Calculated mean nearest-neighbour distances of crystals that contain platinum

The mean nearest-neighbour distances in this table belong to 13 crystals that contain platinum and result from calculations with MACE-MPA-0 in MACE. The formula alone fixes the mean atomic mass, so this column does not come from the calculations.

\begin{tabular}{lrrr}
\hline
crystal & structure & mean atomic mass (u) & mean nearest-neighbour distance (Å) \\
\hline
PtSi & zinc blende & 112 & 2.34 \\
PdPt2IrSi4 & Pm & 100 & 2.43 \\
Pd2PtSn4 & R-3m & 126 & 2.75 \\
Al2NiPt & Pmn2\_1 & 77 & 2.50 \\
NbCoPtSi2 & I-4m2 & 81 & 2.39 \\
Ti4Pt4SiGe3 & P-43m & 101 & 2.57 \\
PtIrGe2 & Pmc2\_1 & 133 & 2.50 \\
Al4Pt2W3 & C222 & 117 & 2.65 \\
FePt3 & P4/mmm & 160 & 2.77 \\
Pd2Pt & CdI2 type & 136 & 2.79 \\
PtIrRu2Si4 & Pm & 88 & 2.43 \\
MnPt3 & Cu3Au type & 160 & 2.78 \\
Co3Pt & Cmmm & 93 & 2.59 \\
\hline
\end{tabular}

The mean nearest-neighbour distance ranges from 2.34 Å for PtSi up to 2.79 Å for Pd2Pt. Sort the table by mean nearest-neighbour distance, and the mean atomic mass mostly increases along with it. Al2NiPt does not fit this tendency: its mean nearest-neighbour distance is larger than that of PtSi (2.50 Å against 2.34 Å), yet its mean atomic mass is lower, 77 u against 112 u. Not every crystal here is known to exist. Calculations of this kind do not show which ones can be made.